Calculated density and effective electron mass for crystals of space group Pmmm that contain oxygen

The table holds calculated density and effective electron mass for 11 crystals of space group Pmmm that contain oxygen. All runs used r2SCAN in VASP.

| crystal | density (g/cm³) | electron mass (mₑ) |
|---|---|---|
| TiSi2SnO8 | 5.028 | 1.0 |
| Ti2SiSnO8 | 4.984 | 0.9 |
| ZrSiO4 | 4.804 | 0.7 |
| Ti3GeO8 | 4.671 | 0.7 |
| BaSrZrTiO6 | 5.672 | 0.7 |
| Zr2SiSnO8 | 5.499 | 0.6 |
| Hf2SiSnO8 | 7.763 | 0.5 |
| Si3SnO8 | 5.139 | 0.4 |
| Hf3GeO8 | 8.694 | 0.4 |
| SnSiO4 | 5.788 | 0.3 |
| MgZnCd2O4 | 6.738 | 0.2 |

The largest effective electron mass in the table belongs to TiSi2SnO8, at 1.0 mₑ, and the smallest to MgZnCd2O4, at 0.2 mₑ. Crystals with a larger effective electron mass mostly have a lower density, though not in every case. I note an exception in TiSi2SnO8 and Ti3GeO8. The effective electron mass is 1.0 mₑ for TiSi2SnO8 and 0.7 mₑ for Ti3GeO8, and the density is 5.028 g/cm³ and 4.671 g/cm³, so the density of TiSi2SnO8 is higher. The 4 crystals that contain titanium have a mean effective electron mass of 0.8 mₑ. The others average 0.4 mₑ.